**On the density of states near the Fermi level, density and Fermi velocity of crystals of space group P4/nmm**

Using VASP 6.6.1 with r2SCAN, we computed density of states near the Fermi level, density and Fermi velocity for 11 crystals of space group P4/nmm. The values follow. Mean atomic masses come directly from the formulas, not from the calculations.

\begin{tabular}{lrrrr}
\hline
crystal & DOS within 0.2 eV of the Fermi level (states/eV per atom) & density (g/cm³) & mean Fermi velocity (×10⁵ m/s) & mean atomic mass (u) \\
\hline
CuW & 0.50 & 14.614 & 4.5 & 123.7 \\
TiPt & 1.03 & 12.465 & 3.4 & 121.5 \\
ZrTl & 1.04 & 10.309 & 3.4 & 147.8 \\
MgAu & 0.34 & 10.028 & 9.7 & 110.6 \\
CuAg & 0.27 & 9.882 & 11.3 & 85.7 \\
CuMo & 0.56 & 9.514 & 4.5 & 79.7 \\
NbAg & 0.74 & 9.411 & 4.3 & 100.4 \\
FeMo & 0.65 & 9.104 & 4.0 & 75.9 \\
TiPd & 0.97 & 8.130 & 2.7 & 77.1 \\
ZrS & 0.62 & 5.685 & 5.1 & 61.6 \\
TiS & 0.80 & 4.090 & 3.0 & 40.0 \\
\hline
\end{tabular}

Where the density of states near the Fermi level is higher, the Fermi velocity is usually lower. One case against the tendency is ZrTl versus TiPd: density of states near the Fermi level 1.04 states/eV per atom against 0.97 states/eV per atom, but Fermi velocity 3.4 ×10⁵ m/s against 2.7 ×10⁵ m/s, so the Fermi velocity of ZrTl is higher. Averaged over the 3 crystals that contain titanium, the density of states near the Fermi level is 0.93 states/eV per atom. For the rest it is 0.59 states/eV per atom.